Point defects in crystals that contain magnesium compared by defect formation energy, maximum shift of a host atom and outward shift of the neighbours

The table below lists the defect formation energy, maximum shift of a host atom and outward shift of the neighbours of 12 point defects in crystals that contain magnesium, as calculated with r2SCAN in VASP 6.6.1.

\begin{tabular}{lrrrrr}
\hline
crystal & crystal structure & defect & defect formation energy (eV) & max. shift of a host atom (Å) & mean outward shift of neighbours (Å) \\
\hline
MgTaNbO6 & P4\_2nm & Ta-on-Nb antisite, cell of 36 atoms & -0.7 & 0.00 & 0.0 \\
MgZn4CdO6 & P3m1 & Mg-on-Zn antisite (site 4 of 4), cell of 36 atoms & -2.5 & 0.03 & 0.0 \\
LiMg14Zr & Amm2 & Mg vacancy (site 2 of 7), cell of 31 atoms & 1.0 & 0.06 & 0.0 \\
MgAl2 & I4/mmm & Al vacancy, cell of 26 atoms & 0.8 & 0.09 & 0.0 \\
MgBe2As2 & P-3m1 & Be-on-Mg antisite, cell of 45 atoms & 1.9 & 0.12 & 0.0 \\
Mg5Hg3 & P6\_3/mcm & Hg-on-Mg antisite (5-fold site), cell of 32 atoms & 1.0 & 0.14 & 0.0 \\
LiMgAs & half-Heusler & Mg vacancy, cell of 47 atoms & 3.8 & 0.22 & 0.1 \\
MgZn2CdO4 & Pm & Cd-on-Mg antisite, cell of 32 atoms & 3.4 & 0.23 & 0.2 \\
Mg3Al2O6 & R3m & Al vacancy (6-fold site), cell of 43 atoms & 11.2 & 0.30 & 0.3 \\
MgZn2O3 & P3m1 & O vacancy (site 5 of 6), cell of 35 atoms & 4.2 & 0.32 & -0.2 \\
K6MgO4 & P6\_3mc & K-on-Mg antisite, cell of 44 atoms & 5.1 & 0.39 & 0.4 \\
Mg5ZnCdSe7 & Imm2 & Mg vacancy (site 3 of 5), cell of 27 atoms & 4.7 & 0.40 & 0.1 \\
\hline
\end{tabular}

There is a tendency for maximum shift of a host atom and defect formation energy to go together: a larger maximum shift of a host atom generally comes with a higher defect formation energy. Not every pair fits, however. For the Mg vacancy in Mg5ZnCdSe7 and the Al vacancy in Mg3Al2O6 the maximum shift of a host atom is 0.40 Å and 0.30 Å, and the defect formation energy is 4.7 eV and 11.2 eV, so the larger maximum shift of a host atom here goes with the lower defect formation energy. No crystal in the table exceeds the Mg vacancy in Mg5ZnCdSe7 in maximum shift of a host atom, which reaches 0.40 Å there, and none falls below the Ta-on-Nb antisite in MgTaNbO6, at 0.00 Å.